## Volumes per atom for a set of crystals that contain silicon

Calculations with r2SCAN in VASP gave the volumes per atom of 9 crystals that contain silicon, which are listed in the table. Unlike the other columns, the mean atomic mass came directly from the formula of each crystal.

| crystal | structure | volume per atom (Å³) | mean atomic mass (u) |
|---|---|---|---|
| In2Ag2Au3Si3 | Pm | 19.20 | 112.1 |
| HfPtSi2 | Pmc2_1 | 16.52 | 107.4 |
| SiSn | C2/c | 26.82 | 73.4 |
| SiGe11 | P3m1 | 22.59 | 68.9 |
| ZrTi3Si3Ge | Pm | 15.83 | 49.0 |
| HfV2SiC4 | P3m1 | 12.10 | 44.6 |
| TiNbV2Si4 | Pmm2 | 14.16 | 44.4 |
| ZnIn2SiO6 | P-6m2 | 11.60 | 41.9 |
| Ti2SiC | Pmmn | 13.25 | 34.0 |

- Where the volume per atom was larger, the mean atomic mass was mostly higher too.
- Not every pair followed it. SiSn had a larger volume per atom than In2Ag2Au3Si3 (26.82 Å³ against 19.20 Å³), but a mean atomic mass of 73.4 u, which was lower than the 112.1 u of In2Ag2Au3Si3.
- At the two ends of the range of volume per atom stood SiSn with 26.82 Å³ and ZnIn2SiO6 with 11.60 Å³.